### Lattice parameter a and minimum direct gap computed for crystals with the antifluorite structure

Below are the lattice parameter a and minimum direct gap of 7 crystals with the antifluorite structure. The calculations used HSE06 as implemented in the unnamed plane-wave code. Unlike the other columns, the mean atomic mass is fixed by the formula alone.

```json
[
  {"crystal": "Rb2O", "a (Å)": 6.77, "mean atomic mass (u)": 62.3, "minimum direct gap (eV)": 3.3},
  {"crystal": "K2O", "a (Å)": 6.40, "mean atomic mass (u)": 31.4, "minimum direct gap (eV)": 3.6},
  {"crystal": "Mg2Si", "a (Å)": 6.34, "mean atomic mass (u)": 25.6, "minimum direct gap (eV)": 2.5},
  {"crystal": "Ca2C", "a (Å)": 6.27, "mean atomic mass (u)": 30.7, "minimum direct gap (eV)": 0.8},
  {"crystal": "Mg2C", "a (Å)": 5.41, "mean atomic mass (u)": 20.2, "minimum direct gap (eV)": 2.3},
  {"crystal": "Li2O", "a (Å)": 4.57, "mean atomic mass (u)": 10.0, "minimum direct gap (eV)": 7.2},
  {"crystal": "Be2C", "a (Å)": 4.31, "mean atomic mass (u)": 10.0, "minimum direct gap (eV)": 5.2}
]
```

Of all entries, Rb2O has the largest lattice parameter a (6.77 Å) and Be2C the smallest lattice parameter a (4.31 Å). Crystals with a higher mean atomic mass mostly have a larger lattice parameter a as well. The tendency does not hold for Ca2C and Mg2Si. Although Ca2C has a higher mean atomic mass (30.7 u against 25.6 u), its lattice parameter a of 6.27 Å is smaller than the 6.34 Å of Mg2Si. The lattice parameter a increases at every step of the series Be2C 4.31 Å, Mg2C 5.41 Å, Ca2C 6.27 Å, where only one element changes down a group.